# Films that contain arsenic and their calculated ionisation energy, minimum direct gap and electron affinity

Calculated values of ionisation energy, minimum direct gap and electron affinity are given below for 7 films that contain arsenic. All were obtained with HSEsol using the unnamed code. All crystal structures had first been relaxed with PBE before the values were calculated.

| crystal | crystal structure | film | ionisation energy (eV) | minimum direct gap (eV) | electron affinity (eV) |
|---|---|---|---|---|---|
| Al9SbAs2N6(100) | – | 10 Å, Sb at the surface | 5.6 | 2.025 | 3.7 |
| AlGa2In2As5(11-20) | R3m | 8.4 Å | 5.5 | 1.665 | 3.8 |
| AlIn4Sb3As2(11-20) | R3m | 4.5 Å | 5.4 | 2.030 | 3.6 |
| GaInAs2(11-20) | R3m | 8.4 Å | 5.4 | 1.511 | 3.8 |
| InAs(110) | zinc blende | 19.6 Å | 5.2 | 0.720 | 4.5 |
| Ga3SbAs2(11-20) | P3m1 | 8.4 Å | 5.2 | 1.548 | 3.8 |
| GaIn2Sb2As(010) | Cm | 9.0 Å | 5.1 | 1.343 | 3.7 |

Where the ionisation energy is higher, the minimum direct gap is, as a rule, larger too. This tendency is not followed by AlGa2In2As5(11-20) and AlIn4Sb3As2(11-20). Although AlGa2In2As5(11-20) has the higher ionisation energy (5.5 eV against 5.4 eV), its minimum direct gap is smaller (1.665 eV against 2.030 eV). The mean minimum direct gap amounts to 1.907 eV among the 3 crystals that contain aluminium and to 1.280 eV among the rest. The largest minimum direct gap in the table is found for AlIn4Sb3As2(11-20) (2.030 eV), the smallest for InAs(110) (0.720 eV).